Minimum direct gap, volume per atom and formation energy computed for crystals that contain iodine

Calculated values of minimum direct gap, volume per atom and formation energy for 14 crystals that contain iodine follow. Method: PBE, program: GPAW. The mean atomic mass is derived from the composition alone, not from the calculations.

\begin{tabular}{lrrrrr}
\hline
crystal & structure & minimum direct gap (eV) & mean atomic mass (u) & volume per atom (Å³) & formation energy (eV/atom) \\
\hline
Ag3SI & R32 & 0.88 & 96.5 & 24.82 & -0.12 \\
Cs2ScInI6 & Fm-3m & 1.97 & 118.7 & 48.74 & -1.37 \\
Cs4HI2F & Cmmm & 3.19 & 100.7 & 43.91 & -1.47 \\
Na2LiSbI6 & P4/m & 0.23 & 93.6 & 39.94 & -0.90 \\
Cs5RbI6 & P2/m & 3.69 & 126.0 & 49.96 & -1.64 \\
CsSrI3 & P1 & 3.89 & 120.2 & 54.95 & -1.78 \\
TlI & Cmcm & 2.15 & 165.6 & 42.28 & -0.75 \\
SrI2 & Pnma & 3.83 & 113.8 & 44.91 & -1.86 \\
NaAlAsI & Fmmm & 1.36 & 62.9 & 28.22 & -0.50 \\
Cs2Pb2I3Cl3 & Pmm2 & 1.86 & 116.7 & 45.17 & -1.34 \\
K2PtI6 & Fm-3m & 0.39 & 115.0 & 41.15 & -0.88 \\
Cs2Sn2I3Br3 & Pmmm & 0.40 & 112.4 & 45.69 & -1.19 \\
NaIO4 & F-43m & 1.94 & 35.6 & 23.81 & -0.26 \\
Cs3ScI6 & Fm-3m & 2.48 & 120.5 & 55.62 & -1.55 \\
\hline
\end{tabular}

- The minimum direct gap is largest for CsSrI3 at 3.89 eV and smallest for Na2LiSbI6 at 0.23 eV.
- The formation energy and the minimum direct gap tend to move in opposite directions across the table.
- Compare NaIO4 with Na2LiSbI6: formation energy -0.26 eV/atom and -0.90 eV/atom, minimum direct gap 1.94 eV and 0.23 eV. Here the higher formation energy comes with the larger minimum direct gap.